Using UPET at the PET-MAD-S 1.6 level, we computed the density and elastic constant C12 of 17 crystals that contain indium. The table collects these results. Mind that the mean atomic mass was not calculated in the same sense as the other columns: it is fixed by the chemical formula.

\begin{tabular}{lrrr}
\hline
crystal & mean atomic mass (u) & density (g/cm³) & C12 (GPa) \\
\hline
AlInBN3 (P3m1) & 32 & 5.093 & 469.53 \\
YGaIn2O6 (R3) & 48 & 6.575 & 155.21 \\
InCuO2 (R-3m) & 53 & 6.396 & 77.46 \\
CuInS2 (P-4m2) & 61 & 4.747 & 37.69 \\
Li4InAuSn2 (R-3m) & 72 & 6.670 & 27.48 \\
GaIn2AsP2 (P3m1) & 73 & 4.871 & 41.51 \\
GaIn2AsP2 (P-3m1) & 73 & 6.009 & 84.12 \\
AlInSe3 (R32) & 76 & 5.444 & 61.82 \\
Al2InBSb4 (R3m) & 83 & 4.965 & 31.41 \\
InCu2Ag (F-43m) & 87 & 9.421 & 107.71 \\
In3As2P (P3m1) & 88 & 5.288 & 41.38 \\
AlIn2SbAs2 (I-4m2) & 88 & 5.150 & 28.34 \\
InBSb2 (P3m1) & 92 & 6.001 & 26.21 \\
In4Sb3As (P-4m2) & 112 & 5.620 & 20.84 \\
InAgSn (R3m) & 114 & 8.171 & 47.88 \\
InSb (rock salt) & 118 & 7.002 & 17.31 \\
AlInBi2 (P-4m2) & 140 & 6.602 & 18.77 \\
\hline
\end{tabular}

Crystals with a higher elastic constant C12 mostly have a lower mean atomic mass, although this is a tendency rather than a strict rule. Compare InCu2Ag with CuInS2. Although InCu2Ag has the higher elastic constant C12 of the two (107.71 GPa against 37.69 GPa), its mean atomic mass of 87 u is higher than the 61 u of CuInS2. Averaged over the 3 crystals that contain boron, the elastic constant C12 is 175.72 GPa. For the remaining crystals the average is 54.82 GPa. Of the crystals in the table, AlInBN3 has the highest elastic constant C12, 469.53 GPa, and InSb has the lowest, 17.31 GPa.